**Crystals of space group Amm2: band gaps**

For 8 crystals of space group Amm2 I computed the band gaps with DD-RSH-CAM in VASP, and the results are collected in the table below. Before these calculations, all structures had been relaxed with HSE06. The mean atomic mass is included for reference and follows from the formula, not from any calculation.

<table>
<tr><th>crystal</th><th>band gap (eV)</th><th>mean atomic mass (u)</th></tr>
<tr><td>Zn4AlGaAg2Se8</td><td>2.3</td><td>75.36</td></tr>
<tr><td>BaTiO3</td><td>5.0</td><td>46.64</td></tr>
<tr><td>Mg2ScCuS4</td><td>2.4</td><td>35.67</td></tr>
<tr><td>B8SbAsP6</td><td>1.7</td><td>29.31</td></tr>
<tr><td>Li8SnPbO8</td><td>5.2</td><td>28.30</td></tr>
<tr><td>Li8ZrSnO8</td><td>6.9</td><td>21.86</td></tr>
<tr><td>Li8TiSnO8</td><td>7.2</td><td>19.45</td></tr>
<tr><td>Li8SiSnO8</td><td>7.5</td><td>18.35</td></tr>
</table>

There is a general tendency for the mean atomic mass to be lower where the band gap is larger, with some exceptions. One pair that goes against the trend is BaTiO3 and B8SbAsP6. The band gap is 5.0 eV for BaTiO3 and 1.7 eV for B8SbAsP6, while the mean atomic mass is 46.64 u and 29.31 u, so the mean atomic mass of BaTiO3 is higher despite its larger band gap. Li8SiSnO8 has the largest band gap in the table at 7.5 eV, while B8SbAsP6 has the smallest at 1.7 eV. For the 5 crystals that contain oxygen, the mean band gap is 6.4 eV. The rest of the table averages 2.1 eV.